### Calculated minimum direct gap, density and mean nearest-neighbour distance across crystals of three elements

Below are calculated minimum direct gap, density and mean nearest-neighbour distance for 12 crystals of three elements. The calculations used BLYP and ran in SIESTA 5.4.2. Unlike the other values, the mean atomic mass is fixed by the formula alone.

```
crystal,structure,minimum direct gap (eV),density (g/cm³),mean atomic mass (u),mean nearest-neighbour distance (Å)
LuTaO4,P2/c,4.26,8.858,70,1.9966
ZrHfO4,P2_1/c,3.47,6.954,56,2.1182
ScTaO4,P2/c,3.86,6.551,48,1.9781
Sr2ZrO4,I4/mmm,3.34,4.798,47,2.2085
Li3TaO4,Pmn2_1,5.35,4.534,33,1.9314
MgTi2O5,Cmc2_1,2.78,3.442,25,1.9437
TiSiO4,F-43m,4.15,1.805,23,1.6795
LiScO2,I4_1/amd,3.99,3.232,21,2.1304
LiMgP,P4/nmm,1.99,1.735,21,2.5427
Li3AsO4,Pmn2_1,3.87,2.912,20,1.8482
Al2BN3,P6_3mc,4.42,3.132,18,1.7473
LiBeP,P4/nmm,1.79,1.926,16,2.3670
```

At the top for mean nearest-neighbour distance stands LiMgP, with 2.5427 Å. At the bottom stands TiSiO4, with 1.6795 Å. In most cases, the crystal with the larger minimum direct gap has the smaller mean nearest-neighbour distance. LiScO2 and MgTi2O5 go against the trend. The minimum direct gap is 3.99 eV for LiScO2 and 2.78 eV for MgTi2O5. But the mean nearest-neighbour distance is 2.1304 Å for LiScO2 and 1.9437 Å for MgTi2O5, so it is larger for LiScO2.